This table lists the densities of states near the Fermi level of 12 crystals of space group P3m1, calculated with LDA in ABINIT 10.8.3. Prior to these calculations, all structures had been relaxed using rev-vdW-DF2. The mean atomic mass is not a calculated result. It follows directly from the chemical formula.

<table>
<tr><th>crystal</th><th>DOS within 0.2 eV of the Fermi level (states/eV per atom)</th><th>mean atomic mass (u)</th></tr>
<tr><td>GaBPN</td><td>0.156</td><td>31.4</td></tr>
<tr><td>AlSbPN</td><td>0.159</td><td>48.4</td></tr>
<tr><td>AlBPN</td><td>0.205</td><td>20.7</td></tr>
<tr><td>SiC</td><td>0.263</td><td>20.0</td></tr>
<tr><td>GaInSbCl</td><td>0.282</td><td>85.4</td></tr>
<tr><td>GaGe2SbTe5</td><td>0.300</td><td>108.3</td></tr>
<tr><td>InBSbN</td><td>0.313</td><td>65.3</td></tr>
<tr><td>GaInBiCl</td><td>0.334</td><td>107.2</td></tr>
<tr><td>VMoTe3Se</td><td>0.397</td><td>101.4</td></tr>
<tr><td>CuGeSb2S5</td><td>0.461</td><td>60.0</td></tr>
<tr><td>AlTlPN</td><td>0.478</td><td>69.1</td></tr>
<tr><td>PtMoTe3Se</td><td>0.534</td><td>125.5</td></tr>
</table>

Within the table, the density of states near the Fermi level is highest for PtMoTe3Se, at 0.534 states/eV per atom, and lowest for GaBPN, at 0.156 states/eV per atom. Crystals with a higher mean atomic mass tend to have a higher density of states near the Fermi level as well, although the relation is not strict. The tendency does not hold for GaGe2SbTe5 and CuGeSb2S5. Although the mean atomic mass of GaGe2SbTe5 is higher (108.3 u compared with 60.0 u), its density of states near the Fermi level, 0.300 states/eV per atom, is lower than that of CuGeSb2S5, 0.461 states/eV per atom. The 3 crystals that contain boron have a mean density of states near the Fermi level of 0.225 states/eV per atom, compared with 0.356 states/eV per atom for the others.